The table lists density, formation energy, volume per atom and band gap for 9 crystals that contain gallium, all calculated with r2SCAN in VASP.

| crystal | structure | density (g/cm³) | formation energy (eV/atom) | volume per atom (Å³) | band gap (eV) |
|---|---|---|---|---|---|
| Sc3GaC | Pm-3m | 4.014 | -0.818 | 17.922 | 0.00 |
| Al5GaAs3N3 | P3m1 | 4.063 | -0.600 | 16.056 | 0.00 |
| Ga2AsN | P-4m2 | 5.749 | -0.223 | 16.492 | 0.00 |
| Ga4PN3 | P3m1 | 5.462 | -0.426 | 13.372 | 0.00 |
| Al3GaIn2As3N3 | Cm | 4.978 | -0.414 | 17.988 | 0.00 |
| GaInSb2 | C222 | 6.949 | 0.019 | 25.574 | 0.00 |
| AlGaInSbAs2 | Pm | 5.005 | -0.359 | 26.717 | 0.32 |
| GaInN2 | Pmc2_1 | 6.585 | -0.372 | 13.400 | 0.84 |
| Ga3AsP2 | Cm | 4.550 | -0.483 | 21.049 | 1.45 |

At the top of the range, GaInSb2 reaches a density of 6.949 g/cm³. At the bottom stands Sc3GaC with 4.014 g/cm³. On the whole, the crystals with a higher density are also those with a higher formation energy, with some exceptions.

Compare Ga4PN3 with Al3GaIn2As3N3: Ga4PN3 has the higher density, 5.462 g/cm³ against 4.978 g/cm³, and still its formation energy (-0.426 eV/atom) is lower than that of Al3GaIn2As3N3 (-0.414 eV/atom). Taking the 4 crystals that contain indium as one group, their mean density is 5.879 g/cm³, against 4.768 g/cm³ for the rest.